# A table of calculated density of states near the Fermi level, distance to the site's neighbours and change in volume per atom for point defects in crystals that contain tin

Calculations with r2SCAN+rVV10 in VASP gave the density of states near the Fermi level, distance to the site's neighbours and change in volume per atom for 15 point defects in crystals that contain tin, which are tabulated below.

| crystal | crystal structure | defect | DOS within 0.4 eV of the Fermi level (states/eV per atom) | mean distance to neighbours (Å) | change in volume (%) |
|---|---|---|---|---|---|
| CuSn3O4 | P4mm | 16.7% Al | 0.093 | 1.84 | -0.6 |
| WSnSe2S2 | P3m1 | Mo-doped, cell of 24 atoms | 0.147 | 2.53 | 0.0 |
| Si4SnC | P3m1 | O-doped, −1.6% biaxial strain in the (0001) plane, cell of 24 atoms | 0.177 | 2.52 | -0.5 |
| SnO | P4/nmm | 25% N, +1.2% biaxial strain in the (001) plane | 0.190 | 2.18 | -0.8 |
| SiSn | R-3m | 25% Al | 0.201 | 2.60 | -5.6 |
| PtSnSe4 | P-3m1 | Ga-doped, cell of 24 atoms | 0.204 | 2.62 | -5.1 |
| NbW2SnS8 | P-6m2 | Se-doped, cell of 36 atoms | 0.217 | 2.59 | 0.6 |
| WSnSe4 | P-6m2 | Ta-doped, cell of 24 atoms | 0.248 | 2.62 | 0.3 |
| TaSnSe4 | P2/m | Bi-doped, cell of 24 atoms | 0.292 | 2.86 | 1.3 |
| CuAuSn2 | R3 | Ag-doped, cell of 24 atoms | 0.319 | 2.78 | 0.0 |
| Hf2SnC | P6_3/mmc | 25% Y | 0.324 | 2.45 | 6.2 |
| SiSnTe | P4/nmm | Br-doped, cell of 24 atoms | 0.358 | 3.09 | -0.1 |
| AuSn4 | Ccce | 16.7% Ag | 0.368 | 2.89 | 0.4 |
| TiSnSe4 | P-3m1 | 25% Bi | 0.417 | 3.25 | 3.4 |
| Sn3Te4 | R-3m | Bi-doped, cell of 28 atoms | 0.462 | 3.14 | 1.1 |

The extremes of the density of states near the Fermi level were 0.462 states/eV per atom for Bi-doped Sn3Te4 and 0.093 states/eV per atom for CuSn3O4 with 16.7% Al. Across the table, the density of states near the Fermi level and the distance to the site's neighbours mostly increased together. The tendency did not hold for Hf2SnC with 25% Y compared with Ga-doped PtSnSe4: with a higher density of states near the Fermi level (0.324 states/eV per atom against 0.204 states/eV per atom), Hf2SnC with 25% Y had a smaller distance to the site's neighbours, 2.45 Å against 2.62 Å.